# Formation energies for a set of crystals of space group I4/mmm

Calculations with r2SCAN, performed in VASP, yield the formation energies of the 14 crystals of space group I4/mmm listed below. The mean atomic mass given in the table is not a result of the calculations but follows directly from the chemical formula.

```json
[
  {"crystal": "Ni3Pt5Si8Ge8", "formation energy (eV/atom)": -0.30, "mean atomic mass (u)": 82},
  {"crystal": "La2CuO4", "formation energy (eV/atom)": -2.89, "mean atomic mass (u)": 58},
  {"crystal": "AlSe", "formation energy (eV/atom)": -0.62, "mean atomic mass (u)": 53},
  {"crystal": "Pb4Se3S", "formation energy (eV/atom)": -0.69, "mean atomic mass (u)": 137},
  {"crystal": "Sr2CuCl2O2", "formation energy (eV/atom)": -2.38, "mean atomic mass (u)": 49},
  {"crystal": "Ti6Ta5NbAl12", "formation energy (eV/atom)": -0.37, "mean atomic mass (u)": 67},
  {"crystal": "Cs2AgAuCl6", "formation energy (eV/atom)": -1.32, "mean atomic mass (u)": 78},
  {"crystal": "Ta2Cu3", "formation energy (eV/atom)": 0.13, "mean atomic mass (u)": 111},
  {"crystal": "YPd2Ge2", "formation energy (eV/atom)": -0.85, "mean atomic mass (u)": 89},
  {"crystal": "Cs2Pb2BrCl5", "formation energy (eV/atom)": -1.73, "mean atomic mass (u)": 94},
  {"crystal": "Nb8Ru", "formation energy (eV/atom)": -0.14, "mean atomic mass (u)": 94},
  {"crystal": "In4Cu", "formation energy (eV/atom)": 0.05, "mean atomic mass (u)": 105},
  {"crystal": "TiAu8", "formation energy (eV/atom)": -0.11, "mean atomic mass (u)": 180},
  {"crystal": "Cs2SiCl2F4", "formation energy (eV/atom)": -2.88, "mean atomic mass (u)": 49}
]
```

The mean atomic mass and the formation energy tend to rise together across the table. A counterexample is provided by Cs2Pb2BrCl5 and Ti6Ta5NbAl12. The mean atomic mass is 94 u for Cs2Pb2BrCl5 and 67 u for Ti6Ta5NbAl12, so that of Cs2Pb2BrCl5 is higher. The formation energy is -1.73 eV/atom for Cs2Pb2BrCl5 and -0.37 eV/atom for Ti6Ta5NbAl12, so that of Cs2Pb2BrCl5 is lower. Likewise, Pb4Se3S has a higher mean atomic mass than Nb8Ru, at 137 u compared with 94 u, but the formation energy of Pb4Se3S (-0.69 eV/atom) is lower than that of Nb8Ru (-0.14 eV/atom).